Summary of volume per atom and density in crystals of space group P3m1

Using MACE with MACE-MPA-0, we computed volume per atom and density for 19 crystals of space group P3m1. The values follow. The column of mean atomic mass needs no calculation, since the formula fixes it.

```
crystal      mean atomic mass (u)  volume per atom (Å³)  density (g/cm³)
MgBe3O4                        14                   8.3             2.89
TiSiC2                         25                  11.9             3.49
YAl4BN6                        24                  11.2             3.61
Al2GaB3N6                      20                   8.4             3.94
MgBeHgS3                       55                  21.5             4.25
ScGaBN3                        28                  10.5             4.40
ScAlGa2N4                      33                  12.1             4.59
Al3Sb3As4N2                    64                  23.0             4.65
Al3Ga5N8                       34                  11.3             4.96
AlIn3As4                       84                  28.0             4.97
GaIn2SbAs2                     95                  30.0             5.27
Y3Sc2GaN6                      43                  12.8             5.51
Zn7CdO8                        44                  12.9             5.61
TiTaSi2C4                      42                  12.1             5.69
GaIn5N6                        61                  15.4             6.52
BaLiLaHf3O9                    64                  14.3             7.46
CoNiSi                         49                  10.7             7.51
MnCoNi                         58                  11.4             8.36
CoNiRu2                        80                  12.6            10.51
```

Crystals whose mean atomic mass is higher tend to have a larger volume per atom as well. An exception: CoNiSi has the higher mean atomic mass (49 u against 33 u for ScAlGa2N4) but a smaller volume per atom (10.7 Å³ against 12.1 Å³).

The largest volume per atom belongs to GaIn2SbAs2 (30.0 Å³), the smallest to MgBe3O4 (8.3 Å³). The 3 crystals that contain arsenic have a mean volume per atom of 27.0 Å³, the others one of 12.3 Å³.